I calculated minimum direct gaps for 10 crystals that contain selenium with PW91, using GPAW 26.7.0. The results are collected in the table below. All structures used here had first been relaxed with PBE+D3(BJ). The mean atomic mass is given by the formula and was not part of the calculations.

| crystal | minimum direct gap (eV) | mean atomic mass (u) |
|---|---|---|
| ZrSeS (P3m1) | 1.2 | 67.4 |
| MoSe2 (P6_3/mmc) | 1.4 | 84.6 |
| Hf5Se4S6 (Cm) | 0.6 | 93.4 |
| WTeSe (P6_3mc) | 1.4 | 130.1 |
| MoTeSe (R3m) | 1.3 | 100.8 |
| Ga2TeSe (R3m) | 0.3 | 86.5 |
| W3MoTe2Se6 (Pm) | 0.9 | 114.7 |
| HfSeS (P3m1) | 1.5 | 96.5 |
| MoSeS (R3m) | 1.6 | 69.0 |
| SnSeS (P6_3mc) | 0.9 | 76.6 |

Within this set, the minimum direct gap does not follow the mean atomic mass in any recognizable manner. The largest value of minimum direct gap in this set, 1.6 eV, is that of MoSeS. The smallest, 0.3 eV, is that of Ga2TeSe.